For 13 crystals of space group P3m1 that contain nitrogen, basal-plane phonon-limited resistivity at 300 K and lattice parameter a were calculated with r2SCAN using the unnamed plane-wave code. The results are tabulated below.

| crystal | basal-plane phonon-limited resistivity at 300 K (μΩ cm) | a (Å) |
|---|---|---|
| AlGa2AsN2 | 32.1 | 3.3991 |
| ZrHf2VN4 | 128.2 | 3.0676 |
| NbW2CN2 | 30.2 | 2.9151 |
| Ti2NbCN2 | 33.2 | 3.0562 |
| TiTaCN | 34.9 | 3.0176 |
| HfNbCN | 32.8 | 3.1195 |
| TaNb4CN4 | 17.3 | 2.9693 |
| Zr2HfCN2 | 15.8 | 3.2609 |
| ZrNb2WN4 | 88.4 | 2.9768 |
| HfTaCN | 38.5 | 3.1103 |
| ZrTaCN | 30.9 | 3.1298 |
| Nb3VCN3 | 24.5 | 2.9332 |
| Nb4MoCN4 | 34.2 | 2.9542 |

No clear link between the lattice parameter a and the basal-plane phonon-limited resistivity at 300 K appears here. Of the crystals listed, 10 contain carbon. Their mean basal-plane phonon-limited resistivity at 300 K is 29.2 μΩ cm, compared with 82.9 μΩ cm for the others.